This page collects the calculated minimum optical phonon frequency, volume per atom and Young's modulus of 10 crystals of space group Cm, obtained with PET-MAD-S 1.6 in UPET. Unlike the other columns, the mean atomic mass is taken from the formula.

\begin{tabular}{lrrrr}
\hline
crystal & min. optical phonon at Γ (cm⁻¹) & volume per atom (Å³) & mean atomic mass (u) & Young's modulus (GPa) \\
\hline
Ti2VMoN4 & 166.3 & 9.449 & 37.3 & 366.52 \\
Al2WSnO8 & 52.3 & 11.817 & 40.4 & 188.32 \\
ScAlIn4N6 & 90.2 & 14.437 & 51.3 & 161.23 \\
Ti3SeS2 & 132.5 & 15.652 & 47.8 & 188.46 \\
Nb4AsP3 & 153.0 & 16.368 & 67.4 & 243.03 \\
Al3B5As8 & 72.7 & 17.363 & 45.9 & 141.99 \\
Zn5Cd5Se8S2 & 27.9 & 24.932 & 79.2 & 56.63 \\
Hg2SeS & 18.6 & 27.942 & 128.1 & 37.73 \\
CsNa3Se6 & 30.6 & 28.828 & 67.6 & 25.97 \\
Al3GaIn2Sb6 & 38.1 & 31.129 & 92.6 & 65.03 \\
\hline
\end{tabular}

On the whole, the Young's modulus is higher where the minimum optical phonon frequency is higher. ScAlIn4N6 goes against this: its minimum optical phonon frequency is higher than that of Al2WSnO8 (90.2 cm⁻¹ against 52.3 cm⁻¹), yet its Young's modulus is lower (161.23 GPa against 188.32 GPa). The Young's modulus averages 77.20 GPa among the 4 crystals that contain selenium and 194.35 GPa among the rest.